Each of the 14 crystals that contain zinc below appears with its mean nearest-neighbour distance and formation energy, computed with r2SCAN in VASP.

| crystal | mean nearest-neighbour distance (Å) | formation energy (eV/atom) |
|---|---|---|
| MgZn2TeSe2 (Cmc2_1) | 2.512 | -0.94 |
| Zn2SnO4 (Cmmm) | 1.961 | -1.71 |
| Zn3PbS4 (Pm-3m) | 2.667 | -0.48 |
| ZnSnSbAs (I2_12_12_1) | 2.570 | -0.16 |
| Zn2PF (P-6m2) | 2.334 | -1.02 |
| LaZn3SiPb (P6_3/mmc) | 2.856 | -0.03 |
| Mg2ZnTe3 (P-3m1) | 2.923 | -0.70 |
| Mg2ZnCu3S6 (P2/m) | 2.389 | -0.73 |
| ZnHgAs (half-Heusler) | 2.800 | 0.24 |
| CdZnS2 (Cm) | 2.385 | -0.88 |
| Zn5HgTe6 (P3m1) | 2.658 | -0.49 |
| Zn2GeSnAs4 (Ama2) | 2.453 | -0.21 |
| ZnAg (Fd-3m) | 2.736 | 0.02 |
| Zn5SnTeSe5 (P3m1) | 2.494 | -0.52 |

In general, a higher formation energy goes with a larger mean nearest-neighbour distance in this table, though not in every case. For ZnSnSbAs and Mg2ZnTe3, the tendency is reversed. Although ZnSnSbAs has the higher formation energy (-0.16 eV/atom against -0.70 eV/atom), its mean nearest-neighbour distance of 2.570 Å is smaller than that of Mg2ZnTe3, 2.923 Å.